For 10 crystals of space group Pc, the band gaps were calculated with PBEsol in GPAW 26.7.0. The results are given below. Geometries come from a prior relaxation with PBE. Unlike the other columns, the mean atomic mass follows from the formula alone.

| crystal | band gap (eV) | mean atomic mass (u) |
|---|---|---|
| HfWSe4 | 0.00 | 113.0 |
| TaNbP2 | 0.00 | 84.0 |
| HfWS4 | 0.00 | 81.8 |
| HfWO4 | 0.00 | 71.1 |
| HfTiS4 | 0.50 | 59.1 |
| WMoO4 | 0.00 | 57.3 |
| Cd2SiSnN4 | 0.56 | 53.5 |
| HfTiO4 | 2.87 | 48.4 |
| ZrTiS4 | 0.48 | 44.6 |
| Zn2SiGeN4 | 2.49 | 35.9 |

Crystals with a higher mean atomic mass tend to have a smaller band gap, though not without exception. One exception is Cd2SiSnN4 compared with ZrTiS4. Its mean atomic mass of 53.5 u exceeds the 44.6 u of ZrTiS4, while its band gap of 0.56 eV is larger than the 0.48 eV of ZrTiS4. Splitting the table, the 4 crystals that contain tungsten give a mean band gap of 0.00 eV and the others a mean of 1.15 eV.